# Calculated minimum direct gaps across crystals that contain mercury

We run GPAW 26.7.0 with RPBE on 9 crystals that contain mercury and report their calculated minimum direct gaps in the table. Before these calculations, we relax the crystal structures with PBEsol. Unlike the other columns, the mean atomic mass depends only on the formula.

| crystal | minimum direct gap (eV) | mean atomic mass (u) |
|---|---|---|
| HgPb2F6 (I4/mmm) | 3.0 | 81.0 |
| HgPb2Cl6 (I4/mmm) | 2.1 | 92.0 |
| Mg3Hg3Se2S4 (Cm) | 0.8 | 80.1 |
| ZnHgS2 (P3m1) | 0.7 | 82.5 |
| Cd4HgTe5 (I-4) | 0.6 | 128.8 |
| CdHgS2 (R3m) | 0.4 | 94.3 |
| ZnCdHg4S6 (Cm) | 0.3 | 97.7 |
| Cd2Hg2SeS3 (Cm) | 0.3 | 100.1 |
| HgCdTe2 (P-4m2) | 0.2 | 142.1 |

Crystals with a higher mean atomic mass mostly have a smaller minimum direct gap. Cd4HgTe5 and ZnCdHg4S6 run against this tendency: Cd4HgTe5 has the higher mean atomic mass of the two (128.8 u against 97.7 u), yet its minimum direct gap, 0.6 eV, is larger than that of ZnCdHg4S6, 0.3 eV.

Averaged over the 5 crystals that contain cadmium, the minimum direct gap comes to 0.4 eV, against 1.6 eV for the rest. Of all entries, HgPb2F6 has the largest minimum direct gap, at 3.0 eV, and HgCdTe2 has the smallest, at 0.2 eV. Despite a similar mean atomic mass, 81.0 u for HgPb2F6 and 82.5 u for ZnHgS2, the two differ clearly in the minimum direct gap: 3.0 eV against 0.7 eV.